# Calculated band gap and ionisation energy of films with (11-20) faces

For 20 films with (11-20) faces, the table reports the band gap and ionisation energy. All entries come from r2SCAN calculations that we run in VASP 6.6.1. All calculations use structures that we first relax with PBE.

| crystal | crystal structure | film | band gap (eV) | ionisation energy (eV) |
|---|---|---|---|---|
| BaMgC2O6(11-20) | R-3m | 7.6 Å | 4.37 | 6.73 |
| LiAlO2(11-20) | R-3m | 8.5 Å | 4.19 | 6.17 |
| MgTe(11-20) | wurtzite | 11.5 Å | 3.23 | 6.16 |
| Ca2Zn2SeS3(11-20) | P3m1 | 6.3 Å | 2.89 | 5.44 |
| Al2CO(11-20) | P-6m2 | 6.9 Å | 2.64 | 5.38 |
| ZnCdSeS(11-20) | P3m1 | 6.1 Å | 2.43 | 6.18 |
| AlIn4As3P2(11-20) | R3m | 4.2 Å | 2.06 | 5.59 |
| CdTe(11-20) | wurtzite | 11.6 Å | 1.83 | 5.65 |
| ScTlS2(11-20) | P6_3/mmc | 9.5 Å | 1.76 | 4.44 |
| InAlN2(11-20) | P3m1 | 6.7 Å | 1.42 | 5.57 |
| AlAs(11-20) | wurtzite | 6.1 Å | 1.29 | 5.70 |
| In5As3P2(11-20) | R3m | 8.6 Å | 1.25 | 5.28 |
| GaInSbP(11-20) | P3m1 | 8.5 Å | 1.16 | 5.05 |
| Cs2O(11-20) | R-3m | 6.4 Å | 0.90 | 2.18 |
| GeTe(11-20) | R3m | 8.4 Å | 0.84 | 4.90 |
| Sn3Te2Se(11-20) | P-3m1 | 8.9 Å | 0.79 | 4.72 |
| Ga2AsN(11-20) | P3m1 | 7.3 Å | 0.76 | 5.19 |
| InN(11-20) | wurtzite | 7.2 Å | 0.71 | 5.52 |
| CaGa2As2(11-20) | R-3m | 8.1 Å | 0.49 | 3.86 |
| GaInTe2(11-20) | R-3m | 8.6 Å | 0.33 | 5.21 |

The ionisation energy ranges from 2.18 eV for Cs2O(11-20) to 6.73 eV for BaMgC2O6(11-20). A larger band gap mostly goes with a higher ionisation energy in this set. Compared with InN(11-20), ScTlS2(11-20) has a larger band gap (1.76 eV against 0.71 eV), yet a lower ionisation energy (4.44 eV against 5.52 eV), contrary to the trend.